## Calculated maximum atomic spin moment, maximum gap near the Fermi level and distance to the site's neighbours for point defects in crystals that contain sulfur

I ran PBEsol calculations in the unnamed code on 8 point defects in crystals that contain sulfur, and the table below collects their maximum atomic spin moment, maximum gap near the Fermi level and distance to the site's neighbours.

| crystal | crystal structure | defect | max. spin moment of an atom (μB) | max. gap near the Fermi level (eV) | mean distance to neighbours (Å) |
|---|---|---|---|---|---|
| Mg7ZnS8 | Cmmm | Ag-doped, cell of 48 atoms | 0.2 | 1.3 | 2.62 |
| Sb4Te2SeS3 | – | Sn-doped, sheet, cell of 40 atoms | 0.1 | 0.4 | 2.89 |
| CdSbS2Br | C2/m | 25% Se | 0.4 | 1.3 | 2.68 |
| LiHS | Ama2 | Pb-doped, cell of 48 atoms | 0.2 | 2.1 | 2.89 |
| Na2H6SeSO10 | P1 | Pb-doped, cell of 40 atoms | 0.2 | 2.1 | 2.59 |
| Mg2Zn3S5 | R3m | Sb-doped, cell of 40 atoms | 0.2 | 1.3 | 2.69 |
| CuInS2 | I-42d | W-doped, cell of 40 atoms | 0.5 | 0.3 | 2.29 |
| ZnS | wurtzite | 5.56% Cr | 3.3 | 0.9 | 2.34 |

As a rule, the distance to the site's neighbours is smaller where the maximum atomic spin moment is larger, with some exceptions. CdSbS2Br with 25% Se and Pb-doped Na2H6SeSO10 do not fit the tendency. With 0.4 μB against 0.2 μB, CdSbS2Br with 25% Se has the larger maximum atomic spin moment, while its distance to the site's neighbours of 2.68 Å is larger than the 2.59 Å of Pb-doped Na2H6SeSO10.